This table holds calculated values, not measured ones: the substitution energy and change in volume per atom of 13 zinc-doped crystals, obtained with r2SCAN in GPAW.

| crystal | crystal structure | defect | substitution energy (eV) | change in volume (%) |
|---|---|---|---|---|
| Al6As5P | Pm | Zn-doped, cell of 24 atoms | 1.501 | -0.147 |
| V2AlC | P6_3/mmc | Zn-doped, cell of 32 atoms | 0.624 | 0.041 |
| Al3As2P | I-4m2 | Zn-doped, cell of 30 atoms | 1.605 | -0.172 |
| GaAlAs2 | P3m1 | Zn-doped, cell of 36 atoms | 1.300 | -0.201 |
| AlGa2As3 | P6_3mc | Zn-doped, cell of 36 atoms | 0.822 | -0.231 |
| CuAu3 | Cu3Au type | Zn-doped, cell of 32 atoms | -0.461 | 0.382 |
| InAgS2 | I-42d | Zn-doped, cell of 32 atoms | -0.147 | -0.350 |
| AlGaIn2As4 | P3m1 | Zn-doped, cell of 32 atoms | 1.060 | -0.456 |
| AlCuO2 | R-3m | Zn-doped, cell of 28 atoms | 0.722 | 0.972 |
| MgO | rock salt | Zn-doped, cell of 32 atoms | 2.870 | 0.269 |
| NaBiF4 | R-3m | Zn-doped, cell of 24 atoms | 2.125 | -6.030 |
| TaNbGa6 | P4/mmm | Zn-doped, cell of 32 atoms | -0.098 | -0.212 |
| SiC | wurtzite | Zn-doped, cell of 36 atoms | 4.414 | 1.175 |

Of all the crystals here, Zn-doped SiC has the largest change in volume per atom (1.175 %), while Zn-doped NaBiF4 has the smallest (-6.030 %). In this table I see no clear relation between the substitution energy and the change in volume per atom.